For 14 films that contain indium, the density of states near the Fermi level and work function were calculated with PBEsol, using GPAW, and are collected in the table that follows.

\begin{tabular}{lrrrr}
\hline
crystal & crystal structure & film & DOS within 0.2 eV of the Fermi level (states/eV per atom) & work function (eV) \\
\hline
InTe(110) & – & 13 Å, In at the surface & 0.5 & 4.38 \\
In5Bi3Sb2(100) & – & 12 Å, Sb at the surface & 0.4 & 4.27 \\
ZrHfIn2(010) & P2\_1/m & 8.2 Å & 0.9 & 4.14 \\
LiInAgPd(110) & F-43m & 9.0 Å & 0.5 & 4.30 \\
LuYInNi2(010) & Amm2 & 5.7 Å & 0.8 & 3.72 \\
Al2In3Ag2(001) & – & 7 Å, Al at the surface & 0.4 & 4.27 \\
Ti3In(0001) & P6\_3/mmc & 9.5 Å & 1.7 & 4.33 \\
Sc3HfIn2(10-10) & – & 9 Å, Hf at the surface & 1.2 & 4.02 \\
MgInCd(010) & – & 9 Å, Cd at the surface & 0.6 & 3.81 \\
Mg2InCd(110) & – & 9 Å, Cd at the surface & 0.5 & 3.96 \\
Ga10In3C2(0001) & – & 12 Å, In at the surface & 0.3 & 3.61 \\
Al16Ga2In3(100) & – & 14 Å, Ga at the surface & 0.4 & 4.14 \\
In3Au2Sn(11-20) & R3m & 7.0 Å & 0.5 & 4.31 \\
In4CuAg(100) & I422 & 13.5 Å & 0.4 & 4.09 \\
\hline
\end{tabular}

Among these crystals, InTe(110) has the largest work function and Ga10In3C2(0001) the smallest. No clear tendency links the density of states near the Fermi level with the work function in this set of crystals.